## Comparing density, Fermi velocity and density of states near the Fermi level in crystals of space group P3m1

The table below collects the density, Fermi velocity and density of states near the Fermi level for 7 crystals of space group P3m1, computed with r2SCAN in the unnamed plane-wave code.

```
crystal   density (g/cm³)  mean Fermi velocity (×10⁵ m/s)  DOS within 0.2 eV of the Fermi level (states/eV per atom)
InCuAuSn           10.072                           11.04                                                        0.3
GaAgTe2             6.580                            4.59                                                        0.3
ZrCuN2              6.356                            2.39                                                        0.9
LaY                 5.379                            2.29                                                        1.5
ZrWC               11.040                            2.20                                                        0.3
InCuO2              6.343                            1.95                                                        0.4
CdCuO2              6.367                            1.71                                                        0.8
```

Of all the crystals here, ZrWC gives the highest density, 11.040 g/cm³, and LaY the lowest density, 5.379 g/cm³. On the whole, density of states near the Fermi level and density pull in opposite directions, in the sense that crystals whose density of states near the Fermi level is higher mostly have a lower density. Not every pair fits. With 0.9 states/eV per atom, ZrCuN2 has a higher density of states near the Fermi level than InCuO2 (0.4 states/eV per atom), and still its density of 6.356 g/cm³ is higher than that of InCuO2, 6.343 g/cm³.